# Shear modulus, formation energy, longitudinal speed of sound and bulk modulus for crystals of space group Pmm2

For 10 crystals of space group Pmm2 we ran PBEsol calculations in VASP 6.6.1. The table shows the resulting shear modulus, formation energy, longitudinal speed of sound and bulk modulus.

| crystal | shear modulus (GPa) | formation energy (eV/atom) | longitudinal speed of sound (km/s) | bulk modulus (GPa) |
|---|---|---|---|---|
| Zn3HgSe2S2 | 25.46 | -0.5795 | 4.187 | 67.3 |
| BaSrZr2O6 | 84.15 | -3.3800 | 6.796 | 155.2 |
| AlGaIn2SbAs3 | 30.03 | -0.2093 | 4.342 | 58.2 |
| GaInAsP | 36.44 | -0.2517 | 4.803 | 67.5 |
| SiGe2Pb | 31.88 | 0.2445 | 4.024 | 55.9 |
| NiRuWMo | 109.98 | 0.0361 | 5.759 | 294.5 |
| YAgTeS | 29.65 | -1.0738 | 3.862 | 50.5 |
| AgPtW2 | 100.98 | 0.2058 | 4.748 | 272.7 |
| Al2In2Sb3P | 26.55 | -0.1336 | 4.289 | 53.2 |
| Be3HgSe2S2 | 40.22 | -0.6899 | 5.036 | 78.0 |

In this table there is no clear relation between longitudinal speed of sound and formation energy. Among these crystals, SiGe2Pb has the highest formation energy (0.2445 eV/atom) and BaSrZr2O6 the lowest (-3.3800 eV/atom).